Calculations with r2SCAN in VASP 6.6.1 supply the maximum atomic spin moment and gap between filled and empty levels of the 10 lead-doped crystals gathered in the following table. All structures had first been relaxed with PBE.

```
crystal    crystal structure                                                               defect  max. spin moment of an atom (μB)  gap between filled and empty levels (eV)
Na6BrCl5                Cmmm                                           Pb-doped, cell of 24 atoms                               0.5                                     1.120
AlBO3                   R-3c                                           Pb-doped, cell of 40 atoms                               0.3                                     0.454
Al5GaN6                   R3                                           Pb-doped, cell of 48 atoms                               0.2                                     0.416
ScAl3N4                 Pmm2                                           Pb-doped, cell of 32 atoms                               0.2                                     0.310
YSc4N5                  Immm                                           Pb-doped, cell of 30 atoms                               0.2                                     0.176
AlInP2                   R3m                                           Pb-doped, cell of 28 atoms                               0.1                                     0.162
GaInS3                    Cm                                           Pb-doped, cell of 30 atoms                               0.2                                     0.091
KAlTeSe                 Fmmm                                           Pb-doped, cell of 32 atoms                               0.1                                     0.062
GaAlN2                  C222  Pb-doped, −0.5% biaxial strain in the (110) plane, cell of 32 atoms                               0.1                                     0.000
Al2GaInP4              P-42m                                           Pb-doped, cell of 32 atoms                               0.1                                     0.000
```

In general, a larger gap between filled and empty levels goes together with a larger maximum atomic spin moment, though not in every case. An exception appears with Pb-doped AlInP2 and Pb-doped GaInS3. Although Pb-doped AlInP2 has the larger gap between filled and empty levels (0.162 eV against 0.091 eV), its maximum atomic spin moment of 0.1 μB is smaller than the 0.2 μB of Pb-doped GaInS3.